# Table of maximum zone-centre phonon frequency without LO shift, minimum optical phonon frequency, Young's modulus and elastic constant C12 for crystals that contain ruthenium

The table lists the maximum zone-centre phonon frequency without LO shift, minimum optical phonon frequency, Young's modulus and elastic constant C12 of 15 crystals that contain ruthenium, calculated with MACE-MPA-0 in MACE 0.3.16.

| crystal | structure | max. phonon at Γ, no LO shift (cm⁻¹) | min. optical phonon at Γ (cm⁻¹) | Young's modulus (GPa) | C12 (GPa) |
|---|---|---|---|---|---|
| FeRu7 | Fm-3m | 135.1 | 71.92 | 438.13 | 199.5 |
| NbRu3 | Cu3Au type | 157.9 | 65.49 | 260.50 | 200.2 |
| CoRu2Mo | P4/mmm | 174.6 | 113.68 | 350.81 | 198.1 |
| TaCo2Ru | P4/mmm | 189.0 | 89.75 | 290.38 | 234.7 |
| GaRu2 | P6_3/mmc | 234.9 | −83.67 | 116.27 | 263.9 |
| NiRhRu2 | P3m1 | 238.7 | 110.49 | 350.33 | 180.7 |
| TiTaRuW | F-43m | 241.5 | 129.23 | 213.40 | 218.1 |
| Ni7Ru | Fm-3m | 256.2 | 113.15 | 253.58 | 176.2 |
| Ni2Ir3RuSi3 | P3m1 | 345.0 | 38.74 | 103.71 | 186.7 |
| CoPt2RuSi8 | P4mm | 349.0 | 31.43 | 44.32 | 111.8 |
| Ru6Si2Ge | P-62m | 416.6 | 56.34 | 234.03 | 212.5 |
| Zr2RuC | P6_3/mmc | 484.4 | 42.05 | 151.99 | 97.8 |
| AlIn2RuO6 | R-3 | 589.3 | 101.25 | 160.96 | 154.1 |
| CaRu2PbO6 | P4/mmm | 681.5 | −111.45 | 124.09 | 147.1 |
| ZrRuPb2O6 | Fm-3m | 755.9 | −122.86 | 146.14 | 106.1 |

With 263.9 GPa, the elastic constant C12 of GaRu2 is the highest in the set. With 97.8 GPa, that of Zr2RuC is the lowest. Crystals with a higher maximum zone-centre phonon frequency without LO shift tend to have a lower elastic constant C12, although not without exception.

Although the maximum zone-centre phonon frequency without LO shift of Ru6Si2Ge (416.6 cm⁻¹) is higher than that of NiRhRu2 (238.7 cm⁻¹), the elastic constant C12 of Ru6Si2Ge (212.5 GPa) is higher than that of NiRhRu2 (180.7 GPa). The same deviation occurs for GaRu2 relative to FeRu7. The higher maximum zone-centre phonon frequency without LO shift belongs to GaRu2 (234.9 cm⁻¹ vs. 135.1 cm⁻¹), but its elastic constant C12 is higher (263.9 GPa vs. 199.5 GPa). The mean elastic constant C12 is 135.8 GPa over the 3 entries that contain oxygen and 190.0 GPa over all other entries. With maximum zone-centre phonon frequency without LO shift values of 234.9 cm⁻¹ and 238.7 cm⁻¹, GaRu2 and NiRhRu2 are nearly identical in this respect, yet their elastic constant C12 values, 263.9 GPa and 180.7 GPa, differ clearly.

Negative frequencies in the table denote imaginary modes. Their presence indicates that the structure is not stable in this form.